Crystals that contain oxygen: band gaps

None of the values in this table are measured. The band gaps of these 10 crystals that contain oxygen come from LDA calculations carried out in Quantum ESPRESSO. The crystal structures were relaxed beforehand with a different method, PBE+D3(BJ). The mean atomic mass in the table is not a calculated result. It follows directly from the chemical formula.

| crystal | structure | mean atomic mass (u) | band gap (eV) |
|---|---|---|---|
| InAuO2 | P4mm | 86 | 0.00 |
| HfO2 | CdI2 type | 70 | 4.42 |
| MgSnO2 | Imma | 44 | 1.59 |
| V2O5 | Cmcm | 26 | 2.03 |
| ZnO | P6_3/mmc | 41 | 0.67 |
| NiPtO4 | C2/m | 53 | 0.38 |
| Ge2CO2 | I-4m2 | 38 | 1.27 |
| ZrTaGe2O8 | Pmm2 | 45 | 0.00 |
| Zn3Cu3S5O | P3m1 | 47 | 0.00 |
| Ta2O5 | Cmcm | 63 | 3.04 |

Knowing the band gap of a crystal here tells you little about its mean atomic mass.